Below are the volume per atom, maximum atomic spin moment and band gap on the k-point mesh of 11 crystals that contain silicon. They were calculated with PBE+U. The program was VASP 6.6.1. A gap below 0.1 eV counts as zero.

| crystal | volume per atom (Å³) | max. spin moment of an atom (μB) | gap on the k-point mesh (eV) |
|---|---|---|---|
| BaFe2Si2O8 (P-3c1) | 16.07 | 4.3 | 3.28 |
| LiCrSi2O6 (C2/c) | 10.65 | 2.9 | 3.20 |
| La2Mn2SiO7 (P2_12_12) | 14.79 | 4.5 | 2.91 |
| Rb2FeSi2O6 (C222_1) | 16.41 | 3.7 | 2.66 |
| Ni3SiO5 (P4/nmm) | 10.52 | 1.8 | 2.62 |
| EuSi3GeO9 (P-6c2) | 12.88 | 6.7 | 2.05 |
| MnCo3SiO7 (P6_3) | 10.71 | 3.0 | 1.75 |
| VCu2SiO5 (P2_1) | 11.03 | 1.9 | 0.00 |
| GdPdSi3 (P2/m) | 18.27 | 6.9 | 0.00 |
| GdV6Si2Ge4 (P6/mmm) | 15.38 | 6.9 | 0.00 |
| GdNiSi3 (P2/m) | 16.67 | 6.9 | 0.00 |

Rb2FeSi2O6 and GdNiSi3 have nearly the same volume per atom, 16.41 Å³ and 16.67 Å³. Their maximum atomic spin moment differs clearly, with 3.7 μB against 6.9 μB. The table shows a tendency. The maximum atomic spin moment mostly grows with the volume per atom. Rb2FeSi2O6 and EuSi3GeO9 form an exception. Rb2FeSi2O6 has the larger volume per atom of the two, with 16.41 Å³ against 12.88 Å³. Its maximum atomic spin moment, however, is smaller, with 3.7 μB against 6.7 μB. Consider the 8 crystals that contain oxygen. Their maximum atomic spin moment has a mean of 3.6 μB. The other crystals have a mean maximum atomic spin moment of 6.9 μB.